What follows is a table of maximum atomic spin moment and degree of spin polarisation near the Fermi level for 11 crystals that contain vanadium, all of it calculated with PBEsol in SIESTA. The geometries were relaxed beforehand, using PBE+D3(BJ).

```
crystal           max. spin moment of an atom (μB)  degree of spin polarisation (%)
VClO (Pmmn)                                    1.9                           100.00
VSnTe4 (P3m1)                                  1.7                            53.08
ZrHfVTe6 (P3m1)                                1.6                            43.16
ZrHfVSe6 (P3m1)                                1.4                            60.33
VSn2Se2S4 (P3m1)                               1.3                            77.16
VSn2Se4S2 (C2/m)                               1.3                            59.51
VSnSe4 (P2/m)                                  1.0                            47.99
V2Se3S (P3m1)                                  0.9                            31.85
VMoS4 (P-6m2)                                  0.7                            33.44
VSe2 (CdI2 type)                               0.6                             0.59
VWS4 (P-6m2)                                   0.4                            22.93
```

The maximum atomic spin moment and the degree of spin polarisation near the Fermi level largely move in step: the larger the one, the higher the other, as a rule. VSnTe4 and VSn2Se2S4 break the pattern. With 1.7 μB, VSnTe4 has the larger maximum atomic spin moment (against 1.3 μB for VSn2Se2S4), while its degree of spin polarisation near the Fermi level of 53.08 % is lower than the 77.16 % of VSn2Se2S4. A second exception involves ZrHfVTe6 and VSn2Se4S2: ZrHfVTe6 has the larger maximum atomic spin moment (1.6 μB against 1.3 μB), yet its degree of spin polarisation near the Fermi level of 43.16 % is lower than the 59.51 % of VSn2Se4S2. If I sort the table by degree of spin polarisation near the Fermi level, VClO comes out on top at 100.00 % and VSe2 at the bottom at 0.59 %.